## Volume per atom and band gap in crystals that contain boron

For 8 crystals that contain boron I computed the volume per atom and band gap using HSE06 as implemented in VASP. The values are collected below.

```
crystal       structure  volume per atom (Å³)  band gap (eV)
AlB2             P6/mmm                  8.46           0.00
MgB2             P6/mmm                  9.51           0.00
MoB3               R-3m                  9.03           0.00
Al3B3SbP2N3        P31m                 12.25           1.33
B4AsN3            P-43m                  7.64           1.63
BP             wurtzite                 11.54           1.67
CuBSeS       I2_12_12_1                 15.49           2.58
CuBSeS              P-4                 15.51           2.59
```

As a rule, a larger band gap goes with a larger volume per atom in this table. Compare B4AsN3 with MgB2: the first has the larger band gap (1.63 eV against 0.00 eV) and still the smaller volume per atom (7.64 Å³ against 9.51 Å³).